The table below lists the density, formation energy and maximum zone-centre phonon frequency without LO shift of 12 crystals that contain selenium, calculated with PBE in the unnamed code.

| crystal | structure | density (g/cm³) | formation energy (eV/atom) | max. phonon at Γ, no LO shift (cm⁻¹) |
|---|---|---|---|---|
| SnPb3Te3Se | P4/mmm | 7.443 | -0.40 | 111.91 |
| SnPb3TeSe3 | Cm | 7.284 | -0.48 | 110.00 |
| HfPtSe2S2 | Imm2 | 7.136 | -0.83 | 334.14 |
| HgPbTeSe | P3m1 | 6.516 | -0.25 | 137.75 |
| CdHgSeS | P3m1 | 6.219 | -0.41 | 231.60 |
| GaInSe2 | P4/mmm | 5.975 | -0.39 | 140.82 |
| ZnPbSe2 | P3m1 | 5.793 | -0.50 | 191.31 |
| ZrZnSeC | P3m1 | 5.147 | 0.01 | 719.12 |
| Zn3CdSe2S2 | P3m1 | 4.740 | -0.69 | 304.39 |
| Zn2Cd2SeS3 | P3m1 | 4.619 | -0.67 | 310.88 |
| Na3PSe4 | I-43m | 3.429 | -0.76 | 394.28 |
| Mg4TeSe3 | R3m | 3.340 | -1.14 | 313.18 |

Of all entries, ZrZnSeC has the highest maximum zone-centre phonon frequency without LO shift (719.12 cm⁻¹), while SnPb3TeSe3 has the lowest (110.00 cm⁻¹). In most cases, the crystal with the higher density has the lower maximum zone-centre phonon frequency without LO shift. Compare HfPtSe2S2 and ZnPbSe2: HfPtSe2S2 has a higher density, 7.136 g/cm³ against 5.793 g/cm³, and still its maximum zone-centre phonon frequency without LO shift of 334.14 cm⁻¹ is higher than the 191.31 cm⁻¹ of ZnPbSe2. Averaged over the 4 crystals that contain lead, the maximum zone-centre phonon frequency without LO shift is 137.74 cm⁻¹. For the rest it is 343.55 cm⁻¹.

Whether all of these crystals can be made is not something these calculations answer. Some of them exist only on paper.